Crystals that contain niobium and their calculated maximum zone-centre phonon frequency without LO shift, band gap, minimum optical phonon frequency and lattice thermal conductivity at 300 K

Calculations with r2SCAN in VASP provide the maximum zone-centre phonon frequency without LO shift, band gap, minimum optical phonon frequency and lattice thermal conductivity at 300 K of the 6 crystals that contain niobium compiled below.

```
crystal     structure  max. phonon at Γ, no LO shift (cm⁻¹)  band gap (eV)  min. optical phonon at Γ (cm⁻¹)  lattice thermal conductivity at 300 K (W/(m K))
NbRhSi   half-Heusler                                290.85            0.7                            248.9                                            43.49
NbRhGe   half-Heusler                                243.84            0.9                            201.7                                            34.80
NbAlO4          I-4m2                                711.06            2.1                            177.7                                            15.24
NbRhPb   half-Heusler                                206.48            1.0                            159.8                                            12.26
NbGaO4          I-4m2                                679.47            2.2                            124.9                                             7.67
NbInO4          I-4m2                                663.42            2.4                             46.2                                             4.12
```

Every crystal holds the same position in the ranking by lattice thermal conductivity at 300 K as in the ranking by minimum optical phonon frequency. Along NbAlO4 15.24 W/(m K), NbGaO4 7.67 W/(m K), NbInO4 4.12 W/(m K), where one element descends its group in the periodic table, every step lowers the lattice thermal conductivity at 300 K.